In the table, 10 films that contain cadmium appear with their electron affinity, ionisation energy and band gap. Each value was calculated with HSE06@PBE in GPAW. The calculations started from structures that had been relaxed with r2SCAN.

| crystal | crystal structure | film | electron affinity (eV) | ionisation energy (eV) | band gap (eV) |
|---|---|---|---|---|---|
| MgCdTe2(11-20) | P3m1 | 4.6 Å | 2.97 | 6.3 | 3.3 |
| BeCd4Te3Se2(010) | Cm | 4.3 Å | 3.25 | 6.1 | 2.9 |
| CdZnS2(11-20) | R3m | 11.8 Å | 3.89 | 6.7 | 2.8 |
| MgCd5SeS5(10-10) | P31m | 18.6 Å | 4.17 | 6.7 | 2.5 |
| CdPbTeS(11-20) | R3m | 4.2 Å | 3.18 | 5.6 | 2.4 |
| Zn2CdO3(110) | Cmc2_1 | 10.1 Å | 4.80 | 7.1 | 2.3 |
| ZnCd2Se2S(100) | I-4m2 | 10.5 Å | 4.04 | 6.3 | 2.2 |
| CdS(10-10) | wurtzite | 14.3 Å | 4.37 | 6.6 | 2.2 |
| CdHgS2(11-20) | R3m | 6.2 Å | 4.19 | 6.3 | 2.1 |
| Cd2HgTe2S(010) | Imm2 | 8.9 Å | 4.29 | 5.7 | 1.4 |

On the whole, the band gap was smaller where the electron affinity was larger. One exception was Zn2CdO3(110). Its electron affinity of 4.80 eV was larger than the 4.19 eV of CdHgS2(11-20), but its band gap of 2.3 eV was larger than the 2.1 eV of CdHgS2(11-20). Reading down the column, we found the largest electron affinity for Zn2CdO3(110) (4.80 eV) and the smallest electron affinity for MgCdTe2(11-20) (2.97 eV). For the 4 entries that contain tellurium, the mean electron affinity came to 3.42 eV, whereas the other entries gave 4.24 eV.